Calculations with HSE06 in the unnamed plane-wave code yield the maximum zone-centre phonon frequency without LO shift, minimum optical phonon frequency and band gap of 9 crystals that contain oxygen, which the table collects.

```
crystal    structure  max. phonon at Γ, no LO shift (cm⁻¹)  min. optical phonon at Γ (cm⁻¹)  band gap (eV)
Ca2Ti2O5      P4/mmm                                560.44                          -418.49            0.0
RuO2          rutile                                716.48                           205.09            0.0
La3GaO         Pm-3m                                371.60                            76.16            0.0
GaCuO2          R-3m                                729.57                           129.67            2.4
NaNbO3          P4mm                                690.38                            20.76            3.1
PbTiO3          P4mm                                801.07                            99.51            3.2
GeO2          rutile                                866.29                           172.96            3.8
LuGaO3          R-3c                                735.40                          -141.80            5.6
Hf2SiGeO8      I-4m2                                992.87                           136.73            6.9
```

The band gap and the maximum zone-centre phonon frequency without LO shift mostly rise together: crystals with a larger band gap usually show a higher maximum zone-centre phonon frequency without LO shift. Compare NaNbO3 and RuO2: the first has the larger band gap, 3.1 eV against 0.0 eV, but its maximum zone-centre phonon frequency without LO shift is lower, 690.38 cm⁻¹ against 716.48 cm⁻¹. In the table, an imaginary phonon frequency is given as a negative number. A mode of this kind means that the structure, as given, is unstable.